**A survey of volume per atom, longitudinal speed of sound and bulk modulus in crystals that contain cadmium**

The 16 crystals that contain cadmium in the table below are compared by their volume per atom, longitudinal speed of sound and bulk modulus. Every entry is a calculated value, obtained with PBE as implemented in SIESTA 5.4.2.

```
crystal	volume per atom (Å³)	longitudinal speed of sound (km/s)	bulk modulus (GPa)
ZrHfCd2O6 (R3)	13.7	5.18	137
Cd2SnO4 (Pbam)	13.4	5.17	131
ZnCdO2 (R3m)	14.6	5.15	126
ZrCdCu2 (Heusler)	16.3	4.86	121
Cd2SnO4 (Imma)	14.9	5.04	115
CdCu2Sn (P-6m2)	19.4	3.43	73
BaCd2As2 (P-3m1)	28.0	3.85	51
Cd2SeS (P-4m2)	28.0	3.75	50
ZnCdTe2 (Pmc2_1)	32.4	3.46	44
ZnCdHg2Te4 (I-42m)	33.9	3.13	43
SrCdPCl (Pmm2)	26.5	3.74	38
MgCd2HgTe4 (Cm)	35.5	3.12	38
Cd4Te3Se (P-43m)	35.1	3.10	37
ZnCd2Te3 (I-4m2)	34.4	3.14	36
GaInCdSe4 (I-4)	28.5	3.27	32
NaCdP (P6_3mc)	25.6	3.60	29
```

The highest bulk modulus in the table belongs to ZrHfCd2O6 (137 GPa), the lowest to NaCdP (29 GPa). As a rule, though not without exceptions, the longitudinal speed of sound rises with the bulk modulus. The trend fails for ZnCdHg2Te4 against NaCdP: ZnCdHg2Te4 leads in bulk modulus (43 GPa against 29 GPa), but its longitudinal speed of sound is lower (3.13 km/s against 3.60 km/s).

Volumes obtained with PBE tend to be a little larger than measured ones, so the corresponding densities are somewhat low.